Here we compare 9 films with (11-20) faces that contain carbon by their surface energy and mean nearest-neighbour distance. All values come from calculations with Tersoff in LAMMPS.

| crystal | crystal structure | film | surface energy (J/m²) | mean nearest-neighbour distance (Å) |
|---|---|---|---|---|
| Si9C(11-20) | R3m | 7.4 Å | 1.032 | 2.1602 |
| Si7C(11-20) | P3m1 | 9.1 Å | 0.766 | 2.1569 |
| Si4C(11-20) | R3m | 7.0 Å | 0.740 | 2.0907 |
| Si3C(11-20) | P3m1 | 5.0 Å | 1.072 | 1.9898 |
| Si2C(11-20) | P3m1 | 8.0 Å | 1.355 | 1.9440 |
| Si5C3(11-20) | P3m1 | 7.9 Å | 1.480 | 1.8648 |
| SiC(11-20) | P3m1 | 9.3 Å | 2.335 | 1.7266 |
| SiC2(11-20) | P-3m1 | 5.8 Å | 0.925 | 1.5781 |
| SiC7(11-20) | P3m1 | 6.6 Å | 0.704 | 1.5758 |

Of all entries, Si9C(11-20) has the largest mean nearest-neighbour distance, at 2.1602 Å, and SiC7(11-20) the smallest mean nearest-neighbour distance, at 1.5758 Å. In this table, the mean nearest-neighbour distance and the surface energy show no clear relation.